Listed below are 9 point defects in crystals that contain hafnium together with their maximum atomic spin moment and gap between filled and empty levels. These quantities were computed at the r2SCAN+rVV10 level, and VASP 6.6.1 was used for all calculations. Prior to these calculations, all structures were relaxed at the r2SCAN level.

| crystal | crystal structure | defect | max. spin moment of an atom (μB) | gap between filled and empty levels (eV) |
|---|---|---|---|---|
| Hf2N2O | I4/mmm | N interstitial, cell of 26 atoms | 0.4 | 1.208 |
| HfTi2Si3C6 | P31m | Ti vacancy, cell of 35 atoms | 0.3 | 0.000 |
| HfVO4 | Pmn2_1 | Bi-doped, cell of 24 atoms | 1.0 | 0.609 |
| HfSn3O8 | C222 | 4.17% N | 0.6 | 2.027 |
| HfSi4C5 | I-4 | B-doped, cell of 40 atoms | 0.2 | 0.000 |
| Hf3N4 | I-43d | N interstitial, cell of 29 atoms | 0.2 | 0.000 |
| HfTiO4 | I-4m2 | Hf vacancy, cell of 29 atoms | 1.1 | 0.264 |
| HfO2 | P2_1/c | 12.5% N | 0.5 | 0.908 |
| Mg2Hf3O8 | P6_3mc | Hf vacancy, cell of 25 atoms | 0.0 | 0.000 |

- The mean gap between filled and empty levels amounts to 0.836 eV for the 6 crystals that contain oxygen and to 0.000 eV for the others.
- A tendency for the maximum atomic spin moment to be larger in crystals whose gap between filled and empty levels is larger can be seen in the table.
- Contrary to this tendency, the N interstitial in Hf2N2O has a larger gap between filled and empty levels than the Hf vacancy in HfTiO4 (1.208 eV against 0.264 eV), while its maximum atomic spin moment is smaller (0.4 μB against 1.1 μB).